# Screening of crystals of space group Pm that contain selenium by band gaps

For this screening we calculated the band gaps of 7 crystals of space group Pm that contain selenium using PBEsol as implemented in FLEUR, and the results are collected in the table. The geometries used here come from an earlier relaxation with PBE. The mean atomic mass listed for each crystal is fixed by its formula and is not an outcome of the calculations. With PBEsol, calculated band gaps tend to come out smaller than measured values.

| crystal | band gap (eV) | mean atomic mass (u) |
|---|---|---|
| ZnCdSeS | 0.711 | 72.2 |
| GaSb3Te5Se | 0.000 | 115.2 |
| Ge3SnTe2SeS | 0.528 | 87.9 |
| ZnCd3Se2S2 | 0.648 | 78.1 |
| ScGaSb2Te5Se | 0.405 | 107.5 |
| Ge3SnTe2Se2 | 0.287 | 93.7 |
| ZnBeCd2Se4 | 0.839 | 76.9 |

Sorting the table by band gap shows that the mean atomic mass mostly goes the other way, so a larger band gap tends to go with a lower mean atomic mass. An exception to this trend shows up with ScGaSb2Te5Se and Ge3SnTe2Se2. Although ScGaSb2Te5Se has the larger band gap of the two (0.405 eV against 0.287 eV), its mean atomic mass is higher, at 107.5 u against 93.7 u.